## Progress table: transverse speed of sound and elastic constant C44 of crystals of space group P4mm that contain copper

I have now computed transverse speed of sound and elastic constant C44 for 10 crystals of space group P4mm that contain copper with MACE-MPA-0, running MACE, and the results are collected in the following table. Whether all of these crystals can actually be made is not shown by calculations like these, and some of them exist only on paper.

```
crystal,transverse speed of sound (km/s),C44 (GPa)
AlNiCuRu,2.791,121
CoCu2Mo,2.321,97
CoCu3Sb2,1.954,42
AlNiCuAg,2.258,75
Co2CuAg,2.241,70
CoCuPtMo9,2.058,80
Al9CuAgIr,1.772,10
FeCu3Sb2,1.862,33
Ti3Ta2CuRu4,2.512,68
TiCdNiCu,2.269,51
```

Among these results, Al9CuAgIr has the lowest elastic constant C44 (10 GPa) and AlNiCuRu the highest elastic constant C44 (121 GPa). On the whole, a higher elastic constant C44 is mostly found in the crystals whose transverse speed of sound is higher. The trend fails for Ti3Ta2CuRu4 and CoCuPtMo9. Ti3Ta2CuRu4 leads in transverse speed of sound, 2.512 km/s to 2.058 km/s, and yet its elastic constant C44 of 68 GPa is lower than the 80 GPa of CoCuPtMo9.